Effective hole mass and effective electron mass in a set of single layers

This table reports calculated effective hole mass and effective electron mass for 7 single layers. The calculations were made with vdW-DF-cx in SIESTA. The geometry of each crystal comes from a prior relaxation with rev-vdW-DF2.

| crystal | hole mass (mₑ) | electron mass (mₑ) |
|---|---|---|
| In2BrCl | 0.60 | 0.34 |
| WMoTe4 | 0.54 | 0.44 |
| W2TeSe3 | 0.51 | 0.45 |
| MoTe2 | 0.70 | 0.57 |
| MoO3 | 1.19 | 0.59 |
| AlTlBr4 | 0.64 | 0.59 |
| CrSiTe3 | 0.27 | 0.62 |

At 1.19 mₑ, the effective hole mass of MoO3 is the largest in the set. The smallest effective hole mass belongs to CrSiTe3, with 0.27 mₑ. I find no clear connection between the effective hole mass and the effective electron mass of these crystals. Of the crystals in the table, 3 contain molybdenum. Their mean effective hole mass is 0.81 mₑ, compared with 0.51 mₑ for the remaining ones.